# Calculated band gap and ionisation energy of films that contain gallium

The table below lists the band gap and ionisation energy of 12 films that contain gallium, all of which I calculated with r2SCAN in VASP 6.6.1. The atomic positions and cell shapes come from a relaxation that I had done before with PBEsol.

| crystal | crystal structure | film | band gap (eV) | ionisation energy (eV) |
|---|---|---|---|---|
| Ga2In3As2P3(11-20) | R3m | 6.1 Å | 0.7 | 5.360 |
| Al3GaSb3P(010) | Cm | 10.6 Å | 0.7 | 5.112 |
| Ga2AsN(11-20) | P3m1 | 7.1 Å | 0.9 | 5.141 |
| AlGaInSb3(010) | Cm | 13.3 Å | 0.9 | 4.821 |
| Ga2PN(11-20) | P3m1 | 5.3 Å | 1.4 | 5.600 |
| Al2GaInSb4(010) | Cm | 4.4 Å | 1.4 | 5.161 |
| Ga4InP5(11-20) | R3m | 7.8 Å | 1.5 | 5.570 |
| Ga2In2SbAs3(11-20) | R3m | 4.2 Å | 1.7 | 5.290 |
| AgGaS2(110) | I-42d | 16.0 Å | 1.9 | 6.121 |
| Al3GaS6(010) | Cm | 3.6 Å | 2.1 | 5.841 |
| LiGaO2(001) | I4_1/amd | 10.7 Å | 2.2 | 5.833 |
| Al2Ga3P5(11-20) | R3m | 3.9 Å | 2.3 | 5.983 |

Crystals with a higher ionisation energy mostly have a larger band gap as well, though this is a tendency and not a strict rule. For Ga2PN(11-20) and Ga2In2SbAs3(11-20), the relation is reversed. The ionisation energy of Ga2PN(11-20) is higher (5.600 eV against 5.290 eV), but its band gap is smaller (1.4 eV against 1.7 eV). Ga2In3As2P3(11-20) and Ga2AsN(11-20) also do not follow the pattern. With 5.360 eV, Ga2In3As2P3(11-20) has the higher ionisation energy of the two (Ga2AsN(11-20) has 5.141 eV), but its band gap is smaller: 0.7 eV for Ga2In3As2P3(11-20) and 0.9 eV for Ga2AsN(11-20). Of all the crystals in the table, AgGaS2(110) has the highest ionisation energy (6.121 eV) and AlGaInSb3(010) the lowest (4.821 eV). Although the ionisation energy of Al3GaSb3P(010) (5.112 eV) hardly differs from that of Al2GaInSb4(010) (5.161 eV), the band gap is 0.7 eV in one case and 1.4 eV in the other. The mean ionisation energy is 5.096 eV among the 4 crystals that contain antimony and 5.681 eV among those that do not.